This table holds calculated ionisation energy, electron affinity and minimum direct gap for 6 films with (001) faces that contain oxygen. I ran the calculations in SIESTA at the PBE+D3(BJ) level. For the structures I relied on a prior relaxation with PBEsol.

| crystal | crystal structure | film | ionisation energy (eV) | electron affinity (eV) | minimum direct gap (eV) |
|---|---|---|---|---|---|
| ZnSb2O6(001) | P4_2/mnm | 9.3 Å | 7.094 | 6.3 | 0.8 |
| MgSn2O5(001) | Cmcm | 10.2 Å | 6.381 | 5.4 | 1.0 |
| ZnSnO3(001) | C2/m | 17.7 Å | 7.460 | 6.1 | 1.4 |
| Si3GeO8(001) | Immm | 9.1 Å | 7.463 | 5.3 | 2.2 |
| GeO2(001) | P4_12_12 | 5.4 Å | 7.879 | 5.6 | 2.3 |
| SiO2(001) | P4_12_12 | 8.8 Å | 8.111 | 4.4 | 3.8 |

The electron affinity of ZnSb2O6(001), 6.3 eV, is the largest in the table, and that of SiO2(001), 4.4 eV, is the smallest. As a rule, the minimum direct gap falls as the electron affinity rises in this table, though not in every case. One deviation concerns ZnSnO3(001) and MgSn2O5(001): with 6.1 eV against 5.4 eV, ZnSnO3(001) has the larger electron affinity, yet its minimum direct gap, 1.4 eV, is larger than the 1.0 eV of MgSn2O5(001).